Using CP2K at the PBE level, I obtained the band gaps of 10 crystals that contain nitrogen, as listed below. Unlike the other columns, the mean atomic mass comes from the formula and not from any calculation.

```json
[
  {"crystal": "ScAl7N8", "structure": "Pm", "mean atomic mass (u)": 21.62, "band gap (eV)": 3.829},
  {"crystal": "HfSiN2O", "structure": "Cm", "mean atomic mass (u)": 50.12, "band gap (eV)": 3.201},
  {"crystal": "Al2GaBN4", "structure": "Pmm2", "mean atomic mass (u)": 23.82, "band gap (eV)": 2.695},
  {"crystal": "YIn2N3", "structure": "Cmcm", "mean atomic mass (u)": 60.09, "band gap (eV)": 0.515},
  {"crystal": "Lu2In3N5", "structure": "Immm", "mean atomic mass (u)": 76.44, "band gap (eV)": 0.200},
  {"crystal": "ZrIn2N3", "structure": "Immm", "mean atomic mass (u)": 60.48, "band gap (eV)": 0.000},
  {"crystal": "CrW3C2N2", "structure": "Fmm2", "mean atomic mass (u)": 81.94, "band gap (eV)": 0.000},
  {"crystal": "ZrCr2N3", "structure": "Immm", "mean atomic mass (u)": 39.54, "band gap (eV)": 0.000},
  {"crystal": "TiTaN2", "structure": "P4/mmm", "mean atomic mass (u)": 64.21, "band gap (eV)": 0.000},
  {"crystal": "Hf4W2C3N3", "structure": "Pm", "mean atomic mass (u)": 96.64, "band gap (eV)": 0.000}
]
```

Crystals with a higher mean atomic mass mostly have a smaller band gap. I note an exception in Lu2In3N5 and ZrCr2N3: Lu2In3N5 has the higher mean atomic mass (76.44 u, against 39.54 u for ZrCr2N3), while its band gap of 0.200 eV is larger than the 0.000 eV of ZrCr2N3.

I cannot tell from these calculations whether every crystal here can actually be made. Some of them are known only on paper.